Table lists 6 crystals of space group C2/m with band gap and effective electron mass, calculated with r2SCAN in VASP 6.6.1. Geometry from a prior relaxation with r2SCAN+rVV10. The mean atomic mass column comes from the formula, not from the calculations.

| crystal | band gap (eV) | electron mass (mₑ) | mean atomic mass (u) |
|---|---|---|---|
| Pb2OF2 | 3.2 | 0.60 | 93.68 |
| GeSnBi4Te8 | 0.7 | 0.15 | 146.29 |
| Ge2OF2 | 3.5 | 1.31 | 39.85 |
| Sn2OF2 | 2.6 | 0.78 | 58.28 |
| SnBiSbTe4 | 0.6 | 0.16 | 137.12 |
| GeSnSb4Te8 | 0.3 | 0.10 | 121.37 |

Crystals with a larger effective electron mass mostly have a larger band gap as well. Counterexample: effective electron mass of Sn2OF2 is larger than that of Pb2OF2 (0.78 mₑ, 0.60 mₑ), yet the band gap of Sn2OF2 is smaller (2.6 eV, 3.2 eV). Of all entries, Ge2OF2 has the largest band gap and GeSnSb4Te8 the smallest (3.5 eV and 0.3 eV).